The table lists the density and volume per atom of 12 crystals of the WC type, calculated with PBEsol in VASP 6.6.1. The mean atomic mass follows directly from the formula and was not calculated.

| crystal | density (g/cm³) | volume per atom (Å³) | mean atomic mass (u) |
|---|---|---|---|
| AgRh | 11.67 | 15.0 | 105.4 |
| AlSn | 4.98 | 24.3 | 72.8 |
| TaSb | 12.23 | 20.6 | 151.4 |
| ScNb | 5.77 | 19.8 | 68.9 |
| ScZr | 4.94 | 22.9 | 68.1 |
| HfS | 10.53 | 16.6 | 105.3 |
| PdMo | 11.40 | 14.7 | 101.2 |
| ScHf | 8.35 | 22.2 | 111.7 |
| YSc | 4.05 | 27.4 | 66.9 |
| IrRu | 17.79 | 13.7 | 146.6 |
| KLi | 0.87 | 43.7 | 23.0 |
| BaBe | 3.52 | 34.5 | 73.2 |

The volume per atom tends to be smaller where the density is higher. Counterexample: TaSb and HfS. Density: 12.23 g/cm³ and 10.53 g/cm³. Volume per atom: 20.6 Å³ and 16.6 Å³. So TaSb has the higher density and yet the larger volume per atom. TaSb is denser than HfS because its atoms are heavier on average (151.4 u against 105.3 u). This outweighs the larger volume per atom of TaSb.